Calculated mean nearest-neighbour distance, shear modulus, bulk modulus and band gap of crystals that contain arsenic

The table holds mean nearest-neighbour distance, shear modulus, bulk modulus and band gap for 14 crystals that contain arsenic. The values come from PBEsol calculations run in VASP.

| crystal | structure | mean nearest-neighbour distance (Å) | shear modulus (GPa) | bulk modulus (GPa) | band gap (eV) |
|---|---|---|---|---|---|
| KNa2As | Heusler | 3.1734 | 14.5 | 23.0 | 0.5 |
| BaCa2As2 | Cmc2_1 | 3.0004 | 21.0 | 39.1 | 0.6 |
| BaSrCdAs2 | P3m1 | 2.9800 | 18.8 | 41.9 | 0.0 |
| GeAs3 | Im-3m | 2.6859 | 55.1 | 86.8 | 0.0 |
| LiMgAs | half-Heusler | 2.6644 | 37.4 | 49.1 | 1.3 |
| AlGaIn2Bi2As2 | Pmm2 | 2.6115 | 22.1 | 48.2 | 0.0 |
| MgHfAs2 | I-42d | 2.5820 | 10.6 | 56.7 | 1.1 |
| Li4Zn3CdAs4 | P-43m | 2.5590 | 40.3 | 58.3 | 0.5 |
| Al2GaInAs3P | Amm2 | 2.4556 | 37.2 | 69.3 | 0.5 |
| Al4SbAs2P | P-42m | 2.4524 | 37.3 | 69.6 | 0.5 |
| GaInCdSiAs4 | I-4 | 2.4457 | 33.1 | 64.4 | 0.2 |
| AlAs | P4_2/mnm | 2.4444 | 24.3 | 65.8 | 1.3 |
| Ga3BAs4 | P-43m | 2.2566 | 52.5 | 81.5 | 0.6 |
| GaInAsN | Pmc2_1 | 2.1752 | 41.4 | 95.5 | 0.0 |

As a rule, a higher bulk modulus goes with a higher shear modulus, though not in every case. The tendency fails for AlAs and LiMgAs. Although AlAs has the higher bulk modulus (65.8 GPa against 49.1 GPa), its shear modulus is lower (24.3 GPa against 37.4 GPa). Of all entries, GaInAsN has the highest bulk modulus, at 95.5 GPa, and KNa2As the lowest, at 23.0 GPa. Averaged over the 5 crystals that contain gallium, the bulk modulus is 71.8 GPa. For the remaining crystals it is 54.5 GPa.